# Table of minimum direct gap and effective hole mass for crystals that contain nitrogen

We computed the minimum direct gap and effective hole mass of 6 crystals that contain nitrogen with GLLB-SC in GPAW 26.7.0. The values are listed below. The crystal structures used here had been relaxed beforehand with HSE06. The mean atomic mass is given for reference. It depends only on the formula and was not computed.

| crystal | structure | mean atomic mass (u) | minimum direct gap (eV) | hole mass (mₑ) |
|---|---|---|---|---|
| Si3N4 | P31c | 20.0 | 7.69 | 1.507 |
| AlN | wurtzite | 20.5 | 6.54 | 0.757 |
| CuCSN | R3m | 30.4 | 4.24 | 0.733 |
| GaN | zinc blende | 41.9 | 3.00 | 0.406 |
| SrCa2AsN | P4/mmm | 51.3 | 1.75 | 0.355 |
| SrCa2SbN | P4/mmm | 60.7 | 1.57 | 0.264 |

Sorted by effective hole mass, the crystals stand in the reverse sequence to that sorted by mean atomic mass, with no exceptions. Among the crystals in the table, Si3N4 has the largest effective hole mass (1.507 mₑ) and SrCa2SbN has the smallest effective hole mass (0.264 mₑ).